# Overview of minimum direct gap and effective electron mass in crystals of space group Fm-3m

FLEUR calculations at the PBEsol level provide the minimum direct gap and effective electron mass listed here for 13 crystals of space group Fm-3m.

| crystal | minimum direct gap (eV) | electron mass (mₑ) |
|---|---|---|
| Cs2NaYCl6 | 5.0 | 1.34 |
| KSbF6 | 5.5 | 1.09 |
| NaSbF6 | 5.0 | 0.89 |
| LiRePb2O6 | 1.5 | 0.69 |
| KLaTi2O6 | 1.8 | 0.55 |
| BaSrZr2O6 | 3.2 | 0.49 |
| Ag2SiF6 | 2.6 | 0.47 |
| Ba2CaTeO6 | 3.3 | 0.46 |
| Rb2InAgF6 | 1.6 | 0.45 |
| Cs2AgSbCl6 | 2.3 | 0.35 |
| ZrGe2SnO6 | 1.6 | 0.30 |
| Mg2HfTiO6 | 1.2 | 0.27 |
| K2TlBiCl6 | 1.7 | 0.27 |

With 5.5 eV, KSbF6 has the largest minimum direct gap listed, while Mg2HfTiO6 has the smallest at 1.2 eV. Minimum direct gap and effective electron mass tend to rise together here: a larger effective electron mass mostly comes with a larger minimum direct gap. Against the tendency, LiRePb2O6 has a larger effective electron mass than Cs2AgSbCl6 (0.69 mₑ against 0.35 mₑ) and still a minimum direct gap that is smaller, 1.5 eV against 2.3 eV.